Effective electron mass and band gap for a set of crystals that contain oxygen

The table below lists the effective electron mass and band gap of 11 crystals that contain oxygen, calculated with LDA+U in the unnamed plane-wave code.

```
crystal             electron mass (mₑ)  band gap (eV)
KLaZr2O6 (Fm-3m)                 2.188            2.6
SrCaZr2O6 (P4/mmm)               0.482            3.3
MgSn3O4 (P-1)                    0.484            1.0
TiSiO4 (Cmmm)                    0.903            1.4
ZnSnO3 (R32)                     0.204            1.6
MgZnSn6O8 (P1)                   0.449            0.9
SrMgTi2O6 (Fm-3m)                0.378            2.0
SiGeN2O (P2_1)                   0.437            4.0
Sc2InCu3O6 (C2/m)                0.600            2.6
SrCaHf2O6 (P4/mmm)               0.465            3.7
KLaHf2O6 (Fm-3m)                 2.615            2.7
```

No clear relation between band gap and effective electron mass shows up in this table. Effective electron mass ranges from 0.204 mₑ for ZnSnO3 up to 2.615 mₑ for KLaHf2O6.